For 11 crystals of three elements, UPET 0.3.1 calculations at the PET-OMat-S level give the volume per atom and elastic constant C44 shown below.

```json
[
  {"crystal": "Cs6ZnSe4 (P6_3mc)", "volume per atom (Å³)": 42.512, "C44 (GPa)": 8.5},
  {"crystal": "CdRhGe3 (I4mm)", "volume per atom (Å³)": 19.215, "C44 (GPa)": 12.7},
  {"crystal": "ThBiTe (P4/nmm)", "volume per atom (Å³)": 31.535, "C44 (GPa)": 24.8},
  {"crystal": "GaInSb2 (P-4m2)", "volume per atom (Å³)": 33.224, "C44 (GPa)": 28.1},
  {"crystal": "Si3Ge4Sn3 (R3m)", "volume per atom (Å³)": 26.373, "C44 (GPa)": 31.9},
  {"crystal": "Sn2PN (R-3m)", "volume per atom (Å³)": 17.935, "C44 (GPa)": 47.2},
  {"crystal": "SrNi2O6 (P-31m)", "volume per atom (Å³)": 12.573, "C44 (GPa)": 51.0},
  {"crystal": "Ta3Nb4Ru7 (P4mm)", "volume per atom (Å³)": 16.176, "C44 (GPa)": 62.2},
  {"crystal": "Al3RhN (Pm-3m)", "volume per atom (Å³)": 12.343, "C44 (GPa)": 64.7},
  {"crystal": "Al2CO (R-3m)", "volume per atom (Å³)": 10.149, "C44 (GPa)": 102.0},
  {"crystal": "ZnFe2Co (P4/mmm)", "volume per atom (Å³)": 12.008, "C44 (GPa)": 103.0}
]
```

By and large, the crystals with the larger volume per atom are those with the lower elastic constant C44. Against this tendency, the volume per atom of GaInSb2 exceeds that of CdRhGe3 (33.224 Å³ against 19.215 Å³), while its elastic constant C44 is higher: 28.1 GPa against 12.7 GPa.